**Maximum atomic spin moment and maximum gap near the Fermi level computed for point defects in crystals that contain oxygen**

For 8 point defects in crystals that contain oxygen, the table gives the maximum atomic spin moment and maximum gap near the Fermi level as calculated in VASP at the LDA level. The geometries used here come from earlier relaxations with r2SCAN.

| crystal | crystal structure | defect | max. spin moment of an atom (μB) | max. gap near the Fermi level (eV) |
|---|---|---|---|---|
| TaGa2SbO8 | Cmmm | Ga vacancy, cell of 23 atoms | 0.58 | 1.60 |
| BPO4 | I-4 | B-on-P antisite, cell of 30 atoms | 0.38 | 6.35 |
| Ga4CdO7 | C2/c | Hg-doped, cell of 24 atoms | 0.33 | 1.42 |
| LuScB2O6 | R-3 | Lu vacancy, cell of 39 atoms | 0.26 | 4.06 |
| InBO3 | R-3c | In vacancy, cell of 39 atoms | 0.25 | 2.89 |
| PbSb2S3O3 | Cm | Sn-doped, cell of 27 atoms | 0.23 | 1.24 |
| Li3BiO4 | P2/c | Li vacancy (site 2 of 3), cell of 31 atoms | 0.15 | 1.61 |
| LiTaO3 | R3c | Pb-doped, cell of 40 atoms | 0.11 | 2.72 |

The Ga vacancy in TaGa2SbO8 has the largest maximum atomic spin moment in the table, 0.58 μB, and Pb-doped LiTaO3 has the smallest maximum atomic spin moment, 0.11 μB. In this table the maximum atomic spin moment and the maximum gap near the Fermi level show no clear relation.